Formation energy and maximum zone-centre phonon frequency without LO shift across a set of crystals that contain ruthenium

This table covers 12 crystals that contain ruthenium. For each crystal it gives formation energy and maximum zone-centre phonon frequency without LO shift. The values come from MACE-MPA-0 calculations run in MACE 0.3.16.

```
crystal      structure  formation energy (eV/atom)  max. phonon at Γ, no LO shift (cm⁻¹)
TaRuGe2        Heusler                       0.078                                163.68
Co2NiRu           Cmmm                       0.151                                222.55
RbRu2Ge2          Fddd                      −0.063                                244.50
Fe3Ni8Ru          C2/m                      −0.027                                271.32
Pd3RuSi3Ge          R3                      −0.451                                278.96
SrNbRu2Si2        P4mm                      −0.361                                325.25
LaRu3Si2        P6/mmm                      −0.664                                376.53
Ni2Pt2RuSi4       P3m1                      −0.279                                376.78
Al3CuRu           I4mm                      −0.433                                386.03
Ru2Si5          P4/mmm                      −0.272                                472.00
Ba2RuSnO6        Fm-3m                      −2.054                                640.31
TaRuO4          P2_1/c                      −1.963                                693.21
```

The data show an inverse tendency. A higher maximum zone-centre phonon frequency without LO shift generally comes with a lower formation energy. The tendency does not hold for every pair. For Ru2Si5, the maximum zone-centre phonon frequency without LO shift is higher than for Pd3RuSi3Ge (472.00 cm⁻¹ and 278.96 cm⁻¹), but the formation energy is higher (−0.272 eV/atom and −0.451 eV/atom). Another exception is Al3CuRu compared with LaRu3Si2. Al3CuRu has the higher maximum zone-centre phonon frequency without LO shift, at 386.03 cm⁻¹ against 376.53 cm⁻¹. Its formation energy is nonetheless higher, at −0.433 eV/atom against −0.664 eV/atom.

Some of the crystals listed exist only on paper. These calculations cannot show whether all of them can be made.